For 14 films with (100) faces, the table gives the surface energy, maximum atomic spin moment, density of states near the Fermi level and work function. These are calculated values, obtained with PBEsol in the unnamed code.

```
crystal        crystal structure    film  surface energy (J/m²)  max. spin moment of an atom (μB)  DOS within 0.2 eV of the Fermi level (states/eV per atom)  work function (eV)
FeCoNi(100)                 I4mm   4.9 Å                  2.800                              2.77                                                      1.211               4.571
VO2(100)                P4_2/mnm   4.5 Å                  0.825                              0.76                                                      0.391               5.393
CaFe2P2(100)              I4/mmm   5.7 Å                  2.111                              0.84                                                      0.861               4.070
BaFe2As2(100)             I4/mmm   7.8 Å                  1.169                              1.76                                                      0.776               3.512
YMnSi(100)                P4/nmm   5.8 Å                  1.819                              2.23                                                      0.924               3.360
FeNi3(100)                I4/mmm   5.2 Å                  2.753                              2.97                                                      1.165               4.843
FeCoTe2(100)                Imm2   7.9 Å                  0.788                              1.92                                                      0.815               4.575
Fe2Ni(100)                  C2/m   6.1 Å                  2.422                              2.76                                                      0.906               5.018
MgMnGe(100)               P4/nmm   7.7 Å                  1.522                              2.65                                                      0.649               4.278
FeP(100)                    Pnma   5.1 Å                  2.814                              1.27                                                      0.703               5.100
LaMnAs(100)               P4/nmm  10.0 Å                  1.093                              2.36                                                      0.892               2.659
Mn2Fe2Co(100)               C2/m  11.5 Å                  3.260                              2.77                                                      1.243               4.157
FeCo2Ni2(100)               C2/m  10.6 Å                  2.885                              2.63                                                      1.163               4.739
MnFe5(100)                  C2/m  13.6 Å                  3.147                              2.44                                                      1.138               4.374
```

Looking down the table, you will see that a larger maximum atomic spin moment mostly comes with a higher density of states near the Fermi level, although not in every case. CaFe2P2(100) runs against this trend. Its density of states near the Fermi level is higher than that of MgMnGe(100) (0.861 states/eV per atom against 0.649 states/eV per atom), yet its maximum atomic spin moment is smaller (0.84 μB against 2.65 μB). The maximum atomic spin moment spans a range from 0.76 μB for VO2(100) up to 2.97 μB for FeNi3(100), which mark the smallest and largest values in the set.